Calculations with AM05 in SIESTA gave the elastic constant C11, density and elastic constant C13 shown below for 8 crystals that contain germanium.

| crystal | C11 (GPa) | density (g/cm³) | C13 (GPa) |
|---|---|---|---|
| Li2GeN2 (I4/mmm) | 58.10 | 2.5 | 33 |
| Si3Ge (P-4m2) | 168.79 | 3.1 | 55 |
| KGeI2Br (P4/mmm) | 49.46 | 3.9 | 8 |
| MgGeN2 (R3m) | 234.61 | 4.2 | 52 |
| Ge3SeS2 (P-3m1) | 129.06 | 4.9 | 42 |
| GeSn2S3 (P-3m1) | 108.54 | 5.0 | 47 |
| SrGeN2 (P4/nmm) | 153.32 | 5.5 | 56 |
| GeO2 (rutile) | 244.34 | 6.0 | 156 |

Crystals with a higher elastic constant C13 mostly have a higher elastic constant C11 as well. One exception is SrGeN2 against MgGeN2: SrGeN2 has the higher elastic constant C13 (56 GPa against 52 GPa), yet its elastic constant C11 is lower (153.32 GPa against 234.61 GPa). Of all entries, GeO2 has the highest elastic constant C13 (156 GPa). The lowest belongs to KGeI2Br (8 GPa).